I ran optB88-vdW calculations in SIESTA for 8 crystals that contain iron, and the table gives their net spin moment per atom and degree of spin polarisation near the Fermi level. Before these calculations, I relaxed the crystal structures with PBE. I did not calculate the mean atomic mass. It comes directly from the chemical formula.

| crystal | structure | net moment per atom (μB) | mean atomic mass (u) | degree of spin polarisation (%) |
|---|---|---|---|---|
| KTi2FeO6 | P4/mmm | 0.5 | 28.7 | 93 |
| Y4MgScFe2 | R-3m | 0.3 | 67.1 | 45 |
| Al2FeB6 | R-3m | 0.2 | 19.4 | 69 |
| LiScFe2O4 | P4/mmm | 0.7 | 28.4 | 59 |
| FePd3 | Cu3Au type | 1.0 | 93.8 | 48 |
| FeRh | CsCl type | 2.1 | 79.4 | 80 |
| Fe3CoNiPd | P4mm | 1.9 | 65.3 | 73 |
| Fe3Pt | P2/m | 2.1 | 90.7 | 57 |

The mean atomic mass and the net spin moment per atom tend to move together in this set: crystals with a higher mean atomic mass usually have a larger net spin moment per atom. The tendency does not hold for Y4MgScFe2 and LiScFe2O4. With 67.1 u against 28.4 u, Y4MgScFe2 has the higher mean atomic mass, but its net spin moment per atom, 0.3 μB, is smaller than that of LiScFe2O4, 0.7 μB. I found a further exception in FePd3 and FeRh. The mean atomic mass of FePd3 is higher (93.8 u versus 79.4 u for FeRh), but its net spin moment per atom is smaller than that of FeRh (1.0 μB versus 2.1 μB).